Table lists 17 crystals of four elements with mean nearest-neighbour distance, maximum zone-centre phonon frequency without LO shift and minimum optical phonon frequency, calculated with PET-OMat-S in UPET.

| crystal | mean nearest-neighbour distance (Å) | max. phonon at Γ, no LO shift (cm⁻¹) | min. optical phonon at Γ (cm⁻¹) |
|---|---|---|---|
| SiGeN2O (Cm) | 1.720 | 968 | 211.9 |
| LiCdAsO4 (I-4) | 1.840 | 762 | 119.4 |
| AlFeAu2O4 (R-3m) | 1.995 | 696 | 63.1 |
| ZrSi5Ge2C4 (Pmm2) | 2.053 | 713 | 36.1 |
| Cd2Co3Ni3N2 (P4mm) | 2.081 | 581 | 97.4 |
| Na2TaNbN4 (C2/m) | 2.220 | 665 | −192.8 |
| YSc3AlN5 (R3m) | 2.241 | 647 | 107.8 |
| LiPSO (P3m1) | 2.268 | 531 | −276.6 |
| La2Sc2InN5 (C2/m) | 2.326 | 549 | −142.4 |
| CoNi2PdSi8 (Cm) | 2.340 | 391 | 80.5 |
| AlGa2In3P6 (P31m) | 2.432 | 400 | 64.2 |
| AlGa2In3P6 (C2) | 2.445 | 396 | 73.1 |
| Ti2AlCo4Ag (Cmmm) | 2.512 | 347 | 97.2 |
| ZrHfSiC (P4/mmm) | 2.523 | 446 | −29.2 |
| TiTaV2Si4 (Pmm2) | 2.568 | 425 | 123.0 |
| AlInAu2Sb4 (P222) | 2.846 | 229 | −33.4 |
| SnPb4Te3S2 (C2/m) | 3.039 | 162 | −65.6 |

Range of mean nearest-neighbour distance: from 1.720 Å for SiGeN2O to 3.039 Å for SnPb4Te3S2. In most rows a higher maximum zone-centre phonon frequency without LO shift goes with a smaller mean nearest-neighbour distance. Exception: ZrHfSiC has the higher maximum zone-centre phonon frequency without LO shift (446 cm⁻¹ vs 391 cm⁻¹ for CoNi2PdSi8), but its mean nearest-neighbour distance is larger (2.523 Å vs 2.340 Å).

The phonon frequencies are tabulated below, with imaginary frequencies written as negative numbers. A structure with one or more of these is not stable in this form.